### Computed band gap and mean nearest-neighbour distance for a set of films that contain cadmium

For 10 films that contain cadmium, the band gap and mean nearest-neighbour distance were calculated with PBE. The program used was GPAW. The table below shows the results.

```
crystal	crystal structure	film	band gap (eV)	mean nearest-neighbour distance (Å)
Cd2SeS(11-20)	P3m1	6.4 Å	1.8	2.5376
Cd2SnF6(100)	I4/mmm	7.9 Å	1.3	2.2828
ScCdHg2(0001)	–	7 Å, Hg at the surface	0.0	3.1117
ZnCd(11-20)	–	9 Å, Cd at the surface	0.0	2.7340
CdHgTeS(11-20)	R3m	6.7 Å	1.2	2.6107
CdS(110)	zinc blende	18.7 Å	1.3	2.5311
Cd2AgAu(111)	–	7 Å, Cd at the surface	0.0	2.9270
MgZn3Cd2(11-20)	–	9 Å, Mg at the surface	0.0	2.7184
BaCdSbF(100)	P4/nmm	4.6 Å	0.7	2.6951
Mg4CdO5(010)	Immm	4.4 Å	2.1	2.1441
```

ScCdHg2(0001) has the largest mean nearest-neighbour distance, 3.1117 Å. Mg4CdO5(010) has the smallest, 2.1441 Å. When the crystals are compared by band gap, those with a larger band gap mostly have a smaller mean nearest-neighbour distance. The tendency does not hold for Cd2SeS(11-20) and Cd2SnF6(100). For Cd2SeS(11-20), the band gap is 1.8 eV and the mean nearest-neighbour distance is 2.5376 Å. For Cd2SnF6(100), they are 1.3 eV and 2.2828 Å. So Cd2SeS(11-20) has the larger band gap but the larger mean nearest-neighbour distance.